# Films that contain potassium: minimum direct gap, electron affinity and ionisation energy

This table lists the minimum direct gap, electron affinity and ionisation energy of 11 films that contain potassium, which I calculated with r2SCAN in VASP. All structures come from an earlier relaxation with PBE, and I used them as they were.

| crystal | crystal structure | film | minimum direct gap (eV) | electron affinity (eV) | ionisation energy (eV) |
|---|---|---|---|---|---|
| K3P(0001) | P6_3/mmc | 15.2 Å | 0.6 | 1.549 | 2.06 |
| KSbS2(001) | C2/c | 8.9 Å | 1.7 | 3.160 | 4.84 |
| K3Ag2F5(001) | – | 14 Å, Ag at the surface | 3.0 | 4.206 | 6.35 |
| KYS2(11-20) | R-3m | 4.1 Å | 3.6 | 2.036 | 5.59 |
| KI(110) | CsCl type | 15.4 Å | 3.7 | 1.529 | 5.27 |
| K2HCl(11-20) | R-3m | 4.3 Å | 3.8 | 0.485 | 4.26 |
| K2IBr(110) | P4/mmm | 14.8 Å | 4.0 | 1.499 | 5.51 |
| KCaCO3F(11-20) | P-6m2 | 10.3 Å | 4.7 | 1.364 | 6.02 |
| KCl(110) | CsCl type | 16.3 Å | 5.1 | 0.797 | 5.85 |
| KClO3(100) | Pnma | 13.8 Å | 5.8 | 0.983 | 6.80 |
| KBH4(110) | F-43m | 4.7 Å | 6.3 | 0.775 | 7.03 |

The ionisation energy is highest for KBH4(110), at 7.03 eV, and lowest for K3P(0001), at 2.06 eV. Crystals with a higher ionisation energy mostly have a larger minimum direct gap as well. Against this tendency, the minimum direct gap of K3Ag2F5(001) (3.0 eV) is smaller than that of K2IBr(110) (4.0 eV), although K3Ag2F5(001) has a higher ionisation energy (6.35 eV against 5.51 eV). KYS2(11-20) is a further exception when compared with K2HCl(11-20). Its ionisation energy of 5.59 eV is higher than the 4.26 eV of K2HCl(11-20), and still its minimum direct gap of 3.6 eV is smaller than the 3.8 eV of K2HCl(11-20).